Computed density of states near the Fermi level and net spin moment per atom of crystals that contain cobalt

The following 12 crystals that contain cobalt were calculated with r2SCAN in VASP, and the table reports their density of states near the Fermi level and net spin moment per atom. Before these calculations, all structures were relaxed with PBE. Unlike the other columns, the mean atomic mass is obtained from the formula rather than from the calculations.

| crystal | structure | DOS within 0.2 eV of the Fermi level (states/eV per atom) | mean atomic mass (u) | net moment per atom (μB) |
|---|---|---|---|---|
| Co2Te3 | R-3 | 0.344 | 100.13 | 0.24 |
| Co3SnC | Pm-3m | 0.381 | 61.50 | 0.59 |
| Fe3Co2Pt | Cmmm | 0.675 | 80.08 | 2.20 |
| FeCo3 | P-3m1 | 0.927 | 58.16 | 2.01 |
| Co2Cu4PdPt | P4mm | 0.587 | 84.19 | 0.51 |
| CoNi2Ir3Si3 | P3m1 | 0.618 | 93.03 | 0.39 |
| CoNiSi | half-Heusler | 1.152 | 48.57 | 0.66 |
| Co3Ru | Cu3Au type | 0.815 | 69.47 | 1.74 |
| Fe2Co7Ni | P3m1 | 0.740 | 58.29 | 1.87 |
| Al2CoCu | P4/mmm | 0.275 | 44.11 | 0.16 |
| Cd2Co3Ni3C2 | P4mm | 0.562 | 60.17 | 0.44 |
| FeCoPt | P3m1 | 0.828 | 103.29 | 1.74 |

In general, the density of states near the Fermi level rises with the net spin moment per atom, though not in every case. Fe3Co2Pt and CoNiSi run counter to this tendency. Fe3Co2Pt has the larger net spin moment per atom of the two, 2.20 μB against 0.66 μB, but a lower density of states near the Fermi level, 0.675 states/eV per atom against 1.152 states/eV per atom. The density of states near the Fermi level is highest for CoNiSi and lowest for Al2CoCu, with values of 1.152 states/eV per atom and 0.275 states/eV per atom respectively.